# Worked example with point defects in crystals that contain platinum and their defect formation energy and density of states near the Fermi level

We calculated the defect formation energy and density of states near the Fermi level for 9 point defects in crystals that contain platinum and collected the results in the table below. The method was PBE, and the program was SIESTA 5.4.2.

```
crystal   crystal structure                                      defect  defect formation energy (eV)  DOS within 0.4 eV of the Fermi level (states/eV per atom)
PtIrSi2              P2_1/m                Pt vacancy, cell of 31 atoms                         2.656                                                       0.21
PtTe                   R-3m                Te vacancy, cell of 27 atoms                         2.134                                                       0.51
AlCuPt2              P4/mmm                Pt vacancy, cell of 31 atoms                         2.107                                                       0.24
PdPt3Si2               C222  Pt vacancy (site 3 of 3), cell of 23 atoms                         1.918                                                       0.35
Pt3Bi2S2              I2_13                 S vacancy, cell of 27 atoms                         1.762                                                       0.30
PtSb              NiAs type                Sb vacancy, cell of 31 atoms                         1.695                                                       0.51
Hg4Pt                 Im-3m                Hg vacancy, cell of 24 atoms                         1.013                                                       0.21
CuPt3            Cu3Au type                Cu vacancy, cell of 31 atoms                         0.927                                                       0.89
LiIn2Pt             Heusler         Li-on-In antisite, cell of 32 atoms                        -0.628                                                       0.27
```

Sorting the crystals by defect formation energy did not put the density of states near the Fermi level in any clear order. The highest defect formation energy in the table belonged to the Pt vacancy in PtIrSi2, with 2.656 eV, and the lowest to the Li-on-In antisite in LiIn2Pt, with -0.628 eV.